For 8 point defects in crystals that contain sulfur I calculated the distance to the site's neighbours and change in volume per atom with PBE+D3(BJ), running the calculations in VASP 6.6.1. The table lists the results.

| crystal | crystal structure | defect | mean distance to neighbours (Å) | change in volume (%) |
|---|---|---|---|---|
| Sb6Te4Se3S2 | P1 | As-doped, cell of 30 atoms | 2.9006 | -2.519 |
| VMoSe2S2 | P3m1 | Cr-doped, cell of 24 atoms | 2.3849 | -1.163 |
| WMoSe2S2 | P3m1 | Cl-doped, cell of 24 atoms | 2.5096 | -0.741 |
| W3Se2S4 | P3m1 | Cl-doped, cell of 36 atoms | 2.5264 | 0.001 |
| Hf3Se2S4 | P-3m1 | Sb-doped, cell of 36 atoms | 2.9339 | 0.429 |
| GaInS2 | P-3m1 | 25% As | 2.4194 | 2.633 |
| SiSeS | P3m1 | Sb-doped, cell of 27 atoms | 2.6059 | 3.697 |
| PtSnSe3S | P3m1 | Br-doped, cell of 24 atoms | 2.8911 | 4.135 |

The change in volume per atom is largest for Br-doped PtSnSe3S, at 4.135 %, and smallest for As-doped Sb6Te4Se3S2, at -2.519 %. Across this table, the change in volume per atom shows no clear dependence on the distance to the site's neighbours.